### Computed elastic constant C13, elastic constant C11, elastic constant C33 and density for crystals of two elements

The following table summarizes the elastic constant C13, elastic constant C11, elastic constant C33 and density of 15 crystals of two elements, as calculated with the unnamed plane-wave code at the r2SCAN+D3(BJ) level.

| crystal | structure | C13 (GPa) | C11 (GPa) | C33 (GPa) | density (g/cm³) |
|---|---|---|---|---|---|
| AlN | wurtzite | 109 | 413 | 386.82 | 3.3 |
| NiO2 | P6_3mc | 20 | 389 | 42.15 | 5.1 |
| MoS2 | P6_3/mmc | 10 | 234 | 53.86 | 5.0 |
| MoSe2 | P6_3/mmc | 11 | 186 | 51.99 | 6.9 |
| NiSe2 | P6_3mc | 28 | 160 | 57.92 | 6.5 |
| SnS2 | P4_2/nmc | 16 | 106 | 24.08 | 3.9 |
| NbTe2 | P6_3/mmc | 11 | 100 | 51.55 | 7.1 |
| CdSe | wurtzite | 40 | 74 | 83.56 | 5.6 |
| SnTe2 | P4_2/nmc | 17 | 63 | 24.10 | 5.7 |
| CdTe | wurtzite | 29 | 61 | 72.01 | 5.8 |
| HgS | P3_221 | 16 | 38 | 49.55 | 8.0 |
| MgI2 | P4_2/nmc | 8 | 32 | 14.25 | 3.8 |
| CdI2 | P4_2/nmc | 9 | 31 | 14.34 | 4.9 |
| HgI2 | P4_2/nmc | 11 | 31 | 14.79 | 6.2 |
| CO2 | rutile | 8 | 11 | 14.75 | 1.7 |

Of all entries, AlN shows the highest elastic constant C11 (413 GPa) and CO2 the lowest (11 GPa). Crystals with a higher elastic constant C33 tend to have a higher elastic constant C11 as well. A deviation is observed for CdSe compared with NiO2. Its elastic constant C33 is higher (83.56 GPa against 42.15 GPa), but its elastic constant C11 (74 GPa) is lower than that of NiO2 (389 GPa). The trend is not followed by CdTe and SnS2 either. With 72.01 GPa, CdTe has the higher elastic constant C33 of the two (compared with 24.08 GPa for SnS2), but its elastic constant C11 of 61 GPa is lower than that of SnS2, 106 GPa. For the 3 crystals that contain iodine, the elastic constant C11 averages 31 GPa, against 153 GPa for all other entries.